Using MACE with MACE-MPA-0, we obtained the maximum zone-centre phonon frequency without LO shift, shear modulus, lattice parameter c and bulk modulus of 8 crystals of space group Pmmm that contain boron, listed below.

| crystal | max. phonon at Γ, no LO shift (cm⁻¹) | shear modulus (GPa) | c (Å) | bulk modulus (GPa) |
|---|---|---|---|---|
| VAlB4 | 862.50 | 151 | 5.167 | 295 |
| TaInB4 | 780.11 | 68 | 5.314 | 204 |
| NbMoB4 | 757.55 | 169 | 5.388 | 268 |
| ScCrB4 | 952.06 | 209 | 5.276 | 245 |
| TaAlB4 | 815.02 | 145 | 5.285 | 278 |
| VMnB4 | 905.96 | 196 | 5.137 | 251 |
| ScTaB4 | 804.55 | 214 | 5.385 | 259 |
| TiMoB4 | 837.07 | 233 | 5.274 | 292 |

- The lattice parameter c is largest for NbMoB4 (5.388 Å) and smallest for VMnB4 (5.137 Å).
- The lattice parameter c and the maximum zone-centre phonon frequency without LO shift broadly move in opposite directions: where the lattice parameter c is larger, the maximum zone-centre phonon frequency without LO shift is mostly lower.
- ScCrB4 and VAlB4 go against this trend: ScCrB4 has the larger lattice parameter c of the two (5.276 Å against 5.167 Å), yet its maximum zone-centre phonon frequency without LO shift is higher (952.06 cm⁻¹ against 862.50 cm⁻¹).
- On average, the lattice parameter c is 5.328 Å for the 3 crystals that contain tantalum and 5.248 Å for the others.